Maximum gap near the Fermi level and distance to the site's neighbours of oxygen-doped crystals

We report maximum gap near the Fermi level and distance to the site's neighbours of 10 oxygen-doped crystals, all computed with PBE using Quantum ESPRESSO.

| crystal | crystal structure | defect | max. gap near the Fermi level (eV) | mean distance to neighbours (Å) |
|---|---|---|---|---|
| LiHF2 | R-3m | O-doped, cell of 32 atoms | 6.6 | 1.0405 |
| Ca3BN3 | P4/mmm | O-doped, cell of 28 atoms | 0.3 | 1.3307 |
| C | – | O-doped, sheet, cell of 32 atoms | 0.6 | 1.4875 |
| Si3N4 | I-43d | O-doped, cell of 28 atoms | 3.6 | 1.8355 |
| SiGe5N8 | Pm | O-doped, cell of 28 atoms | 1.7 | 1.9244 |
| ScAlN2 | R-3m | O-doped, cell of 28 atoms | 1.0 | 2.2106 |
| YSc2N3 | Immm | O-doped, cell of 30 atoms | 0.2 | 2.3656 |
| CsLaNF | R3m | O-doped, cell of 28 atoms | 1.6 | 2.4576 |
| Ca3PbF8 | Cmmm | O-doped, cell of 24 atoms | 3.9 | 2.6615 |
| Sr2BrN | R-3m | O-doped, cell of 28 atoms | 1.7 | 2.6759 |

The distance to the site's neighbours appears unrelated to the maximum gap near the Fermi level within this set. O-doped Sr2BrN has the largest distance to the site's neighbours (2.6759 Å), O-doped LiHF2 the smallest (1.0405 Å).